Table of lattice parameter a, minimum direct gap and lattice parameter b for crystals of space group Imm2 that contain phosphorus

For 8 crystals of space group Imm2 that contain phosphorus, the lattice parameter a, minimum direct gap and lattice parameter b were computed with r2SCAN+D3(BJ) using GPAW 26.7.0, and the results are collected in the following table. Unlike the other columns, the mean atomic mass is obtained directly from the composition.

<table>
<tr><th>crystal</th><th>a (Å)</th><th>minimum direct gap (eV)</th><th>b (Å)</th><th>mean atomic mass (u)</th></tr>
<tr><td>Ga3AsP2</td><td>3.904</td><td>1.906</td><td>11.71</td><td>57.67</td></tr>
<tr><td>In3As2P</td><td>4.247</td><td>0.464</td><td>12.74</td><td>87.55</td></tr>
<tr><td>In3AsP2</td><td>4.201</td><td>0.754</td><td>12.60</td><td>80.22</td></tr>
<tr><td>Al3AsP2</td><td>3.907</td><td>1.923</td><td>11.72</td><td>36.30</td></tr>
<tr><td>Al3As2P</td><td>3.955</td><td>1.938</td><td>11.86</td><td>43.63</td></tr>
<tr><td>Ga3As2P</td><td>3.952</td><td>1.477</td><td>11.85</td><td>65.00</td></tr>
<tr><td>AlB3P4</td><td>3.346</td><td>1.163</td><td>14.59</td><td>22.91</td></tr>
<tr><td>Ga2BAs2P</td><td>3.685</td><td>0.900</td><td>11.22</td><td>55.18</td></tr>
</table>

When the crystals are compared in pairs, the one with the larger lattice parameter a usually also has the higher mean atomic mass. A counterexample is Al3AsP2, whose lattice parameter a (3.907 Å) is larger than that of Ga2BAs2P (3.685 Å) but whose mean atomic mass (36.30 u) is lower than the value for Ga2BAs2P (55.18 u). For Al3As2P and Ga3AsP2, the tendency is not followed either. Al3As2P is found to have the larger lattice parameter a of the two (3.955 Å and 3.904 Å, respectively), whereas the mean atomic mass calculated for Al3As2P (43.63 u) is lower than that calculated for Ga3AsP2 (57.67 u). Of the crystals listed, In3As2P has the largest lattice parameter a, 4.247 Å, and AlB3P4 has the smallest lattice parameter a, 3.346 Å.